Computed bulk modulus and density: crystals that contain rhenium

In the table, 11 crystals that contain rhenium are given with their bulk modulus and density, which were obtained from PBE calculations in CP2K.

| crystal | bulk modulus (GPa) | density (g/cm³) |
|---|---|---|
| Re3W (P4/mmm) | 351 | 20.313 |
| K2ReCl6 (Fm-3m) | 13 | 3.108 |
| ReMoTe2C2 (P2/m) | 143 | 8.635 |
| NbRe2 (I4/mmm) | 293 | 16.154 |
| TaRe2 (I4/mmm) | 308 | 19.322 |
| ReO3 (ReO3 type) | 245 | 7.315 |
| K2ReI6 (Fm-3m) | 10 | 4.413 |
| ReW (Cmmm) | 334 | 19.869 |
| CrReW2O12 (I4/mmm) | 216 | 6.250 |
| LiRePb2O6 (Fm-3m) | 94 | 9.035 |
| ReGe2 (I4/mmm) | 165 | 11.947 |

Of all crystals in the table, K2ReI6 has the lowest bulk modulus (10 GPa) and Re3W the highest (351 GPa). In general, the density is higher where the bulk modulus is higher. An exception is found for CrReW2O12 and LiRePb2O6: the bulk modulus of CrReW2O12 is higher (216 GPa against 94 GPa), yet its density is lower (6.250 g/cm³ against 9.035 g/cm³). A further exception is seen for ReO3 and ReGe2, where ReO3 has the higher bulk modulus (245 GPa vs. 165 GPa) while its density, 7.315 g/cm³, is lower than that of ReGe2, 11.947 g/cm³. The 3 crystals that contain tungsten have a mean bulk modulus of 300 GPa, the others one of 159 GPa.

Volumes calculated with PBE are usually slightly larger than measured, which makes the densities slightly too low.